**Table of density of states near the Fermi level and maximum shift of a host atom for carbon vacancies**

Here we list 16 carbon vacancies together with their density of states near the Fermi level and maximum shift of a host atom. The values are results of PBEsol calculations that we run in the unnamed plane-wave code.

\begin{tabular}{lrrrr}
\hline
crystal & crystal structure & defect & DOS within 0.4 eV of the Fermi level (states/eV per atom) & max. shift of a host atom (Å) \\
\hline
Ti3VSi2C2 & P3m1 & C vacancy (next to 6 Ti), cell of 31 atoms & 0.5 & 0.05 \\
Si4GeSn2C5 & Cm & C vacancy (site 4 of 5), cell of 35 atoms & 0.0 & 0.93 \\
Si4Sn3C3 & R3m & C vacancy (site 3 of 3), cell of 29 atoms & 0.2 & 1.22 \\
TaNbVC3 & C2/m & C vacancy (next to 2 Nb, 1 Ta and 3 V), cell of 23 atoms & 0.4 & 0.13 \\
Ti3Ta3Al2C4 & P-3m1 & C vacancy (site 1 of 2), cell of 47 atoms & 0.4 & 0.06 \\
TaNbCN & Pmm2 & C vacancy, cell of 31 atoms & 0.5 & 0.05 \\
Ta2Nb2C3 & R3m & C vacancy (next to 6 Ta), cell of 27 atoms & 0.4 & 0.06 \\
TaSi3C4 & Cm & C vacancy (site 3 of 4), cell of 23 atoms & 0.3 & 1.50 \\
WMoSi4C6 & P3m1 & C vacancy (site 5 of 6), cell of 47 atoms & 0.3 & 0.38 \\
TiVRuC & P-3m1 & C vacancy (next to 6 V), cell of 31 atoms & 0.8 & 0.07 \\
Ti4C3N & R-3m & C vacancy (site 1 of 2), cell of 31 atoms & 0.3 & 0.07 \\
TaVC2 & P4/mmm & C vacancy (next to 4 Ta and 2 V), cell of 31 atoms & 0.5 & 0.13 \\
TaNb2C3 & P2/m & C vacancy (site 2 of 4), cell of 23 atoms & 0.3 & 0.08 \\
Si9GeC4 & Cm & C vacancy (site 4 of 4), cell of 41 atoms & 0.2 & 1.37 \\
W2C & Pbcn & C vacancy, cell of 23 atoms & 0.5 & 0.06 \\
Zr2Al4C5 & R-3m & C vacancy (next to 3 Al and 3 Zr), cell of 43 atoms & 0.2 & 0.14 \\
\hline
\end{tabular}

Crystals with a larger maximum shift of a host atom mostly have a lower density of states near the Fermi level. One departure is seen for the C vacancy in TaSi3C4, whose maximum shift of a host atom of 1.50 Å is larger than the 0.14 Å of the C vacancy in Zr2Al4C5, while its density of states near the Fermi level of 0.3 states/eV per atom is higher than the 0.2 states/eV per atom of the C vacancy in Zr2Al4C5. The tendency also fails for the C vacancy in TaVC2 and the C vacancy in Ti3Ta3Al2C4. The C vacancy in TaVC2 reaches a larger maximum shift of a host atom than the C vacancy in Ti3Ta3Al2C4, 0.13 Å against 0.06 Å, and still ends up with a higher density of states near the Fermi level: 0.5 states/eV per atom compared with 0.4 states/eV per atom. A mean maximum shift of a host atom of 0.91 Å holds for the 6 crystals that contain silicon, against 0.09 Å for the remaining ones.